For 10 crystals of the Cu3Au type, the table gives Fermi velocity and volume per atom. The values come from PBE calculations that I run in VASP 6.6.1.

| crystal | mean Fermi velocity (×10⁵ m/s) | volume per atom (Å³) |
|---|---|---|
| CoCu3 | 2.2 | 11.8 |
| AlFe3 | 2.9 | 12.2 |
| Ni3Sn | 1.7 | 13.0 |
| Ni3Sb | 2.5 | 13.0 |
| Rh3Ge | 2.4 | 14.2 |
| TaRu3 | 4.7 | 14.8 |
| ZnAl3 | 14.4 | 16.2 |
| Au3Pt | 6.3 | 17.3 |
| YPt3 | 4.0 | 17.5 |
| NbCd3 | 4.6 | 20.0 |

Of all the crystals here, NbCd3 comes out with the largest volume per atom (20.0 Å³), while CoCu3 has the smallest (11.8 Å³). The Fermi velocity and the volume per atom mostly go together. A higher Fermi velocity usually comes with a larger volume per atom. ZnAl3 and NbCd3 go against this: ZnAl3 has the higher Fermi velocity (14.4 ×10⁵ m/s against 4.6 ×10⁵ m/s), yet its volume per atom is smaller, 16.2 Å³ against 20.0 Å³. I find the same kind of exception when I compare AlFe3 with Rh3Ge. With 2.9 ×10⁵ m/s against 2.4 ×10⁵ m/s, AlFe3 has the higher Fermi velocity, and still its volume per atom is smaller: 12.2 Å³, where Rh3Ge gives 14.2 Å³.